### Films with (100) faces that contain selenium: calculated ionisation energy, electron affinity and band gap

For 7 films with (100) faces that contain selenium I computed ionisation energy, electron affinity and band gap at the LDA level in CP2K 2026.2. The table gives the values. For the structures, I used those obtained earlier by relaxation with PBE.

```
crystal,crystal structure,film,ionisation energy (eV),electron affinity (eV),band gap (eV)
Sc2GeTe3Se(100),Imm2,5.8 Å,5.26,4.392,0.9
GaInTeSe(100),C2,8.4 Å,5.10,4.222,0.9
MgHg2Te2Se(100),I-4m2,4.6 Å,5.64,4.357,1.3
K2CdSiSe4(100),I-4,7.5 Å,5.28,3.867,1.4
Zn4CdSe5(100),I-4m2,6.2 Å,5.69,4.139,1.6
Sc4Se2SO3(100),C2,4.4 Å,5.56,3.974,1.6
Ga2SeS2(100),Imm2,3.7 Å,6.06,3.748,2.3
```

The largest electron affinity in the table belongs to Sc2GeTe3Se(100) (4.392 eV), the smallest to Ga2SeS2(100) (3.748 eV). On the whole, a larger electron affinity goes with a smaller band gap in this table.

Zn4CdSe5(100) and K2CdSiSe4(100) are an exception. Zn4CdSe5(100) has the larger electron affinity (4.139 eV against 3.867 eV). Yet its band gap is larger, at 1.6 eV against 1.4 eV. I separated the 3 crystals that contain tellurium from the rest. Their mean electron affinity is 4.324 eV, that of the rest 3.932 eV.